## Computed mean nearest-neighbour distance and maximum zone-centre phonon frequency without LO shift of crystals of space group Imm2

Collected below are the mean nearest-neighbour distance and maximum zone-centre phonon frequency without LO shift of 15 crystals of space group Imm2, obtained from PBEsol calculations carried out with GPAW. Only the mean atomic mass is independent of the calculations. It is obtained from the formula of each crystal.

```
crystal    mean nearest-neighbour distance (Å)  max. phonon at Γ, no LO shift (cm⁻¹)  mean atomic mass (u)
AlGaInSb3                                 2.69                                   315                 96.13
In3Sb2P                                   2.64                                   301                103.16
Cd2HgSe2S                                 2.58                                   253                102.57
Ga3Sb2As                                  2.53                                   255                 87.94
Al5Sb2As3                                 2.50                                   352                 60.32
Si3GeSn2                                  2.50                                   428                 65.72
Ga3SbAs2                                  2.49                                   265                 80.13
AlIn2As2P                                 2.47                                   385                 72.91
Al4GaAs5                                  2.46                                   362                 55.23
Al5As4P                                   2.43                                   420                 46.56
SiGe5                                     2.42                                   388                 65.21
Al3As2P                                   2.40                                   418                 43.63
TaNbC2                                    2.25                                   556                 74.47
InB2Sb2As                                 2.24                                   593                 75.81
AgNO2                                     1.48                                  1297                 38.47
```

At the upper end of the maximum zone-centre phonon frequency without LO shift values stands AgNO2 with 1297 cm⁻¹. The lower end is held by Cd2HgSe2S, with 253 cm⁻¹. Crystals with a larger mean nearest-neighbour distance tend to have a lower maximum zone-centre phonon frequency without LO shift. The tendency is not without exceptions. Thus Si3GeSn2 has a larger mean nearest-neighbour distance than Al4GaAs5 (2.50 Å against 2.46 Å), yet its maximum zone-centre phonon frequency without LO shift is higher: 428 cm⁻¹ compared with 362 cm⁻¹.